Computed Fermi velocity and density of states near the Fermi level for crystals of two elements

The 9 crystals of two elements in the table were treated with WC in GPAW 26.7.0, and their Fermi velocity and density of states near the Fermi level are given as calculated. Before these calculations, the geometries were relaxed with r2SCAN. The column of mean atomic mass is fixed by the composition and does not depend on the calculations.

```json
[
  {"crystal": "TiCu (WC type)", "mean Fermi velocity (×10⁵ m/s)": 2.725, "DOS within 0.2 eV of the Fermi level (states/eV per atom)": 1.171, "mean atomic mass (u)": 55.71},
  {"crystal": "Ag2Mo (Immm)", "mean Fermi velocity (×10⁵ m/s)": 2.934, "DOS within 0.2 eV of the Fermi level (states/eV per atom)": 1.034, "mean atomic mass (u)": 103.90},
  {"crystal": "FeSi2 (fluorite)", "mean Fermi velocity (×10⁵ m/s)": 4.185, "DOS within 0.2 eV of the Fermi level (states/eV per atom)": 0.864, "mean atomic mass (u)": 37.34},
  {"crystal": "WAs (I4_1md)", "mean Fermi velocity (×10⁵ m/s)": 4.003, "DOS within 0.2 eV of the Fermi level (states/eV per atom)": 0.647, "mean atomic mass (u)": 129.38},
  {"crystal": "Ti2Cu (I4/mmm)", "mean Fermi velocity (×10⁵ m/s)": 3.174, "DOS within 0.2 eV of the Fermi level (states/eV per atom)": 0.621, "mean atomic mass (u)": 53.09},
  {"crystal": "TiSi (Cmmm)", "mean Fermi velocity (×10⁵ m/s)": 4.357, "DOS within 0.2 eV of the Fermi level (states/eV per atom)": 0.587, "mean atomic mass (u)": 37.98},
  {"crystal": "PbSb (P6/mmm)", "mean Fermi velocity (×10⁵ m/s)": 12.730, "DOS within 0.2 eV of the Fermi level (states/eV per atom)": 0.583, "mean atomic mass (u)": 164.48},
  {"crystal": "TiGa3 (Cu3Au type)", "mean Fermi velocity (×10⁵ m/s)": 5.723, "DOS within 0.2 eV of the Fermi level (states/eV per atom)": 0.554, "mean atomic mass (u)": 64.26},
  {"crystal": "NbW3 (Cmmm)", "mean Fermi velocity (×10⁵ m/s)": 7.339, "DOS within 0.2 eV of the Fermi level (states/eV per atom)": 0.400, "mean atomic mass (u)": 161.11}
]
```

PbSb has the highest Fermi velocity in the table, at 12.730 ×10⁵ m/s, and TiCu the lowest, at 2.725 ×10⁵ m/s. Ordered by Fermi velocity, the crystals fall roughly into the reverse order of density of states near the Fermi level. Compared with Ti2Cu, FeSi2 has a higher Fermi velocity (4.185 ×10⁵ m/s against 3.174 ×10⁵ m/s) but a higher density of states near the Fermi level (0.864 states/eV per atom against 0.621 states/eV per atom), contrary to the trend.